This table covers band gap, mean nearest-neighbour distance and ionisation energy for 15 films with (010) faces. The numbers come from calculations. They were run in Quantum ESPRESSO with PBE.

| crystal | crystal structure | film | band gap (eV) | mean nearest-neighbour distance (Å) | ionisation energy (eV) |
|---|---|---|---|---|---|
| Sc4AlInN6(010) | Cmmm | 13.4 Å | 0.44 | 2.15 | 3.810 |
| TiGeO4(010) | Cmmm | 16.3 Å | 1.07 | 1.90 | 7.598 |
| TiO2(010) | Pnma | 7.5 Å | 3.26 | 1.82 | 7.706 |
| Ba2TaBiO6(010) | C2/m | 9.1 Å | 1.02 | 2.15 | 4.499 |
| La2ScInO6(010) | P2_1/c | 8.6 Å | 2.59 | 2.15 | 5.421 |
| TaNbO5(010) | Cm | 5.8 Å | 2.51 | 1.87 | 6.229 |
| Ba2LaNbO6(010) | C2/m | 12.3 Å | 2.51 | 2.18 | 4.969 |
| In4SbAsP2(010) | Cm | 8.7 Å | 0.93 | 2.61 | 4.948 |
| SiGeO4(010) | Cc | 4.4 Å | 4.16 | 1.66 | 8.279 |
| Ti2N2O(010) | Cc | 7.7 Å | 1.73 | 1.88 | 6.264 |
| TaTlS3(010) | Pnma | 5.3 Å | 1.33 | 2.39 | 6.213 |
| HfGeN2O(010) | Cc | 9.3 Å | 1.55 | 1.83 | 4.452 |
| Li2TaNbO6(010) | Amm2 | 6.6 Å | 3.92 | 1.88 | 7.754 |
| Ba2Sn(010) | Pnma | 11.4 Å | 0.21 | 3.48 | 2.441 |
| AlIn3P4(010) | Cm | 8.3 Å | 1.47 | 2.46 | 5.385 |

The ionisation energy tends to follow the band gap. Crystals whose band gap is larger mostly have an ionisation energy that is higher. Ba2LaNbO6(010) and TiGeO4(010) break this trend. Ba2LaNbO6(010) has the larger band gap of the two, 2.51 eV against 1.07 eV. Yet its ionisation energy is lower: 4.969 eV against 7.598 eV.